The table below lists the density of states near the Fermi level and defect formation energy of 8 zirconium interstitials in crystals that contain zirconium. All values were calculated with PBEsol in Quantum ESPRESSO 7.5.

| crystal | crystal structure | defect | DOS within 0.4 eV of the Fermi level (states/eV per atom) | defect formation energy (eV) |
|---|---|---|---|---|
| ZrGeSb | P4/nmm | Zr interstitial, cell of 25 atoms | 0.3 | 2.1 |
| Zr2InC | P6_3/mmc | Zr interstitial, cell of 33 atoms | 0.4 | 3.8 |
| Zr | fcc | Zr interstitial, cell of 28 atoms | 1.3 | 4.1 |
| ZrWN2 | P-6m2 | Zr interstitial, cell of 33 atoms | 0.4 | 4.6 |
| Zr3CN | R32 | Zr interstitial, cell of 31 atoms | 0.5 | 5.5 |
| Zr3N2 | R-3c | Zr interstitial, cell of 31 atoms | 0.5 | 6.9 |
| ZrSi | Cmcm | Zr interstitial, cell of 25 atoms | 0.4 | 9.2 |
| ZrC | rock salt | Zr interstitial, cell of 33 atoms | 0.3 | 11.1 |

No clear relation between defect formation energy and density of states near the Fermi level can be seen in this table. The defect formation energy ranges from 2.1 eV for the Zr interstitial in ZrGeSb to 11.1 eV for the Zr interstitial in ZrC.